Films that contain silicon: work function and density of states near the Fermi level

Here we report the work function and density of states near the Fermi level for 8 films that contain silicon, all calculated with PBE using Quantum ESPRESSO.

```
crystal            crystal structure                     film  work function (eV)  DOS within 0.2 eV of the Fermi level (states/eV per atom)
Ca3La2Si10(11-20)                  –  10 Å, La at the surface                 3.7                                                       0.35
Ir2SiGe(100)                    P2_1                    4.8 Å                 4.7                                                       0.36
YAlSi(110)                      Cmcm                   11.2 Å                 4.0                                                       0.46
WSi2(101)                     I4/mmm                    6.0 Å                 5.0                                                       0.66
WMoSi2Ge2(110)                  C2/m                    6.1 Å                 4.9                                                       0.67
BaSi(100)                       Cmcm                   10.1 Å                 2.8                                                       0.72
CoPdSiGe(110)                   P4mm                    4.6 Å                 4.8                                                       0.85
HfCo2WSi2(010)                Pmc2_1                    7.1 Å                 3.9                                                       0.93
```

BaSi(100) shows the smallest work function (2.8 eV), while WSi2(101) shows the largest (5.0 eV). Across these crystals, the density of states near the Fermi level and the work function do not relate in any obvious pattern. The 3 crystals that contain germanium have a mean work function of 4.8 eV. The others average 3.9 eV.